Calculated values of mean nearest-neighbour distance, band gap and electronic permittivity are given below for 14 crystals that contain hafnium. All were obtained with PBEsol using the unnamed plane-wave code.

| crystal | mean nearest-neighbour distance (Å) | band gap (eV) | electronic relative permittivity |
|---|---|---|---|
| HfZn2SiO6 (R3) | 1.8602 | 3.443 | 4.554 |
| ZrHfTi2O8 (Cm) | 1.9053 | 3.373 | 4.891 |
| ZrHfTi2O8 (Amm2) | 1.9783 | 2.398 | 6.819 |
| HfZnGa2N4 (I-42m) | 1.9808 | 2.171 | 6.529 |
| Zr2HfTiO8 (Amm2) | 2.0020 | 2.799 | 6.068 |
| Sr2HfSiO6 (Fm-3m) | 2.0151 | 4.292 | 4.284 |
| HfZn2SnO6 (R3) | 2.0324 | 2.352 | 4.823 |
| ZrHf5N8 (I-4) | 2.0432 | 1.652 | 6.729 |
| Sr2HfTiO6 (Amm2) | 2.0624 | 2.759 | 4.895 |
| Lu2Hf2O7 (Fd-3m) | 2.1061 | 2.478 | 4.714 |
| CaHf2PbO6 (Imm2) | 2.1437 | 3.273 | 5.435 |
| SrHf2PbO6 (Imm2) | 2.1668 | 3.386 | 5.419 |
| BaSrHf2O6 (Imm2) | 2.1807 | 3.905 | 4.625 |
| ZrHfO4 (P4/mmm) | 2.1862 | 3.293 | 5.615 |

Where the band gap is larger, the electronic permittivity is, as a rule, lower. An exception is formed by ZrHfO4 and HfZn2SnO6: the band gap of ZrHfO4 (3.293 eV) is larger than that of HfZn2SnO6 (2.352 eV), yet its electronic permittivity (5.615) is higher than that of HfZn2SnO6 (4.823). SrHf2PbO6 and Lu2Hf2O7 also depart from the tendency. Although a larger band gap is found for SrHf2PbO6 (3.386 eV against 2.478 eV), its electronic permittivity is higher, with 5.419 against 4.714 for Lu2Hf2O7. The band gap of ZrHfTi2O8 (Amm2) (2.398 eV) is nearly the same as that of HfZn2SnO6 (2.352 eV), but the electronic permittivity differs clearly: 6.819 against 4.823. When the 5 crystals that contain zirconium are taken separately, their mean electronic permittivity is 6.024, against 5.031 for all others.